Table 1 lists the longitudinal speed of sound, Debye temperature and lattice parameter a of 8 crystals of space group I-4 that contain tellurium, calculated at the MACE-MPA-0 level with MACE.

| crystal | longitudinal speed of sound (km/s) | elastic Debye temperature (K) | a (Å) |
|---|---|---|---|
| HfSnTe4 | 1.8 | 104.8 | 6.345 |
| TiAlAgTe4 | 2.3 | 123.9 | 6.299 |
| AlAgSnTe4 | 2.8 | 158.7 | 6.367 |
| NaGa2AgTe4 | 2.9 | 143.4 | 6.761 |
| Li2AlInTe4 | 3.2 | 178.7 | 6.439 |
| AlInAg2Te4 | 3.2 | 160.0 | 6.533 |
| MgZnAlCuTe4 | 3.8 | 207.9 | 6.259 |
| Ba2WTeO8 | 4.0 | 267.6 | 5.775 |

A higher longitudinal speed of sound is, for most entries, accompanied by a higher Debye temperature. Exceptions do occur. NaGa2AgTe4 has a higher longitudinal speed of sound than AlAgSnTe4 (2.9 km/s against 2.8 km/s), yet its Debye temperature is lower (143.4 K against 158.7 K). Ba2WTeO8 shows the highest Debye temperature in the set, 267.6 K, and HfSnTe4 the lowest, 104.8 K.